# Volume per atom, product of resistivity and mean free path, density of states near the Fermi level and basal-plane Drude plasma energy in a set of crystals that contain antimony

The volume per atom, product of resistivity and mean free path, density of states near the Fermi level and basal-plane Drude plasma energy shown below were not measured but calculated, with r2SCAN in the unnamed code, for 6 crystals that contain antimony.

| crystal | volume per atom (Å³) | resistivity × mean free path (×10⁻¹⁶ Ω m²) | DOS within 0.2 eV of the Fermi level (states/eV per atom) | basal-plane Drude plasma energy (eV) |
|---|---|---|---|---|
| ZrGeSb (P4/nmm) | 21.2 | 18.65 | 0.3 | 5.19 |
| Zr2GaSb3 (P-4m2) | 22.6 | 22.36 | 0.3 | 4.58 |
| In2Au2SnSb (P-4m2) | 24.9 | 13.42 | 0.4 | 6.08 |
| InAu2PdSb (P3m1) | 21.7 | 13.28 | 0.4 | 6.18 |
| PdSb (NiAs type) | 20.6 | 10.28 | 0.4 | 6.87 |
| Ni3Sn2Sb (P6/mmm) | 17.1 | 10.20 | 0.6 | 4.60 |

Of all the crystals listed, Zr2GaSb3 has the largest product of resistivity and mean free path (22.36 ×10⁻¹⁶ Ω m²) and Ni3Sn2Sb the smallest (10.20 ×10⁻¹⁶ Ω m²). The density of states near the Fermi level and the product of resistivity and mean free path generally move in opposite directions here: where the density of states near the Fermi level is higher, the product of resistivity and mean free path is usually smaller.